Minimum optical phonon frequency and maximum zone-centre phonon frequency without LO shift for a set of crystals that contain sulfur

The table below lists the minimum optical phonon frequency and maximum zone-centre phonon frequency without LO shift of 14 crystals that contain sulfur, as calculated with MACE-MPA-0+D3(BJ) in MACE.

| crystal | min. optical phonon at Γ (cm⁻¹) | max. phonon at Γ, no LO shift (cm⁻¹) |
|---|---|---|
| AuSO3 (P2_1/m) | -390 | 975.9 |
| TiSn3Se5S3 (P3m1) | 15 | 319.2 |
| GaInSeS (P3m1) | 20 | 301.2 |
| Ga4TeSeS2 (P3m1) | 26 | 315.2 |
| CdHgS2 (P3m1) | 27 | 283.8 |
| Cu2HgGeS4 (I-42m) | 35 | 350.8 |
| LiAgS (Cmcm) | 36 | 391.1 |
| NaTaS3 (R3c) | 47 | 476.1 |
| As4Te4SeS (P2/m) | 51 | 218.5 |
| Zr3Se4S2 (C2/m) | 59 | 292.9 |
| Ga2SeS (R3m) | 66 | 326.0 |
| Gd2SO2 (I4/mmm) | 86 | 529.7 |
| PtS2 (CdI2 type) | 277 | 324.7 |
| MoS2 (R3m) | 290 | 488.3 |

No clear relation between the maximum zone-centre phonon frequency without LO shift and the minimum optical phonon frequency can be seen in this table. At one end of the range lies AuSO3, whose maximum zone-centre phonon frequency without LO shift of 975.9 cm⁻¹ is the highest in the table. At the other end lies As4Te4SeS, with 218.5 cm⁻¹. For the 6 crystals that contain selenium, the maximum zone-centre phonon frequency without LO shift averages 295.5 cm⁻¹. The remaining crystals average 477.6 cm⁻¹.

Imaginary phonon frequencies are listed in the table as negative numbers. Where one appears, the structure cannot be regarded as stable in the form considered. Calculations of this kind do not show whether all of these crystals can be made, and some of them exist only on paper.